Listed are 12 films with (100) faces that contain oxygen with their ionisation energy, electron affinity and band gap, as calculated by r2SCAN in VASP. All calculations were performed on structures relaxed with PBE.

```
crystal	crystal structure	film	ionisation energy (eV)	electron affinity (eV)	band gap (eV)
Ti2SO3(100)	–	9 Å, S at the surface	6.520	6.2	0.311
TiO2(100)	rutile	13.9 Å	7.973	5.4	2.571
HfSnO4(100)	P-42_1m	9.7 Å	8.223	5.4	2.869
Zr3Se2O4(100)	–	7 Å, Se at the surface	5.735	5.3	0.473
Hf2SeO3(100)	–	10 Å, Se at the surface	5.999	4.8	1.241
Al2CO(100)	Ima2	7.9 Å	5.010	4.4	0.660
TaNbO5(100)	Pmn2_1	9.6 Å	6.525	4.0	2.482
ZrHfTi2O8(100)	I-4m2	3.4 Å	7.364	3.7	3.702
MgPbO2(100)	P4/nmm	9.6 Å	5.138	3.3	1.798
LaVO4(100)	I4_1/amd	3.8 Å	7.108	3.3	3.778
ScGaO3(100)	C2/m	12.7 Å	6.814	2.8	4.014
Al2O3(100)	C2/m	11.6 Å	7.287	2.3	5.011
```

Crystals with a larger electron affinity tend to have a smaller band gap, though not without exceptions. The tendency does not hold for TiO2(100) compared with Al2CO(100). With electron affinity values of 5.4 eV and 4.4 eV, their band gaps are 2.571 eV and 0.660 eV, so the band gap of TiO2(100) is larger. The tendency is also broken by HfSnO4(100) and MgPbO2(100): the electron affinity is larger for HfSnO4(100) (5.4 eV) than for MgPbO2(100) (3.3 eV), yet the band gap of HfSnO4(100), 2.869 eV, is larger than the 1.798 eV found for MgPbO2(100).